# Calculated elastic constant C33, formation energy, elastic constant C11 and bulk modulus for crystals that contain titanium

The table contains 7 crystals that contain titanium together with their elastic constant C33, formation energy, elastic constant C11 and bulk modulus, which were calculated with PET-OMat-S in UPET 0.3.1.

| crystal | structure | C33 (GPa) | formation energy (eV/atom) | C11 (GPa) | bulk modulus (GPa) |
|---|---|---|---|---|---|
| TiAl5Cu | P4/mmm | 144 | -0.23 | 161 | 94.3 |
| TiPbN2 | R-3m | 282 | -0.43 | 286 | 147.9 |
| Ti3Ta3Al2C4 | P-3m1 | 323 | -0.74 | 342 | 177.1 |
| TiCrN2 | P-6 | 494 | -0.83 | 403 | 237.2 |
| TiTa2C2 | R-3m | 446 | -0.76 | 436 | 236.1 |
| TiVWC2 | R3m | 415 | -0.49 | 437 | 239.0 |
| Zr2HfTiN4 | P4/mmm | 497 | -1.77 | 498 | 245.0 |

At the top end, the elastic constant C33 of Zr2HfTiN4 was 497 GPa. At the bottom end was TiAl5Cu, with an elastic constant C33 of 144 GPa. Crystals with a higher elastic constant C33 tended to have a lower formation energy. TiVWC2 and Ti3Ta3Al2C4 went against this. With 415 GPa, TiVWC2 had a higher elastic constant C33 than Ti3Ta3Al2C4, which had 323 GPa. Even so, the formation energy of TiVWC2, -0.49 eV/atom, was higher than that of Ti3Ta3Al2C4, -0.74 eV/atom.